Calculations with PBE in VASP 6.6.1 gave the densities of states near the Fermi level of 9 crystals of space group Imm2, which are collected in the table. Unlike the other columns, the mean atomic mass was not calculated but derived from the formula.

```
crystal     DOS within 0.2 eV of the Fermi level (states/eV per atom)  mean atomic mass (u)
AlGa2As2N                                                        0.03                  55.0
Ge5C                                                             0.08                  62.5
Si3GeC2                                                          0.13                  30.2
Si2SnPbC2                                                        0.19                  67.7
BaZrAu2Se4                                                       0.20                 117.3
SrZrAl2Ge2                                                       0.26                  63.0
HfTa2V2C5                                                        0.43                  70.2
InAu2Sb3                                                         0.47                 145.7
TiTaN2                                                           0.68                  64.2
```

The highest density of states near the Fermi level in the table is that of TiTaN2, at 0.68 states/eV per atom, and the lowest is that of AlGa2As2N, at 0.03 states/eV per atom. In general, the density of states near the Fermi level is higher where the mean atomic mass is higher.

Against the tendency, BaZrAu2Se4 shows a higher mean atomic mass than TiTaN2 (117.3 u against 64.2 u) together with a lower density of states near the Fermi level (0.20 states/eV per atom against 0.68 states/eV per atom). Likewise, Si2SnPbC2 has the higher mean atomic mass when compared with SrZrAl2Ge2, with 67.7 u against 63.0 u. Its density of states near the Fermi level is nevertheless lower: 0.19 states/eV per atom for Si2SnPbC2 and 0.26 states/eV per atom for SrZrAl2Ge2. The mean atomic mass of SrZrAl2Ge2 is 63.0 u and that of TiTaN2 is 64.2 u, almost equal. Their density of states near the Fermi level, however, differs clearly: 0.26 states/eV per atom against 0.68 states/eV per atom.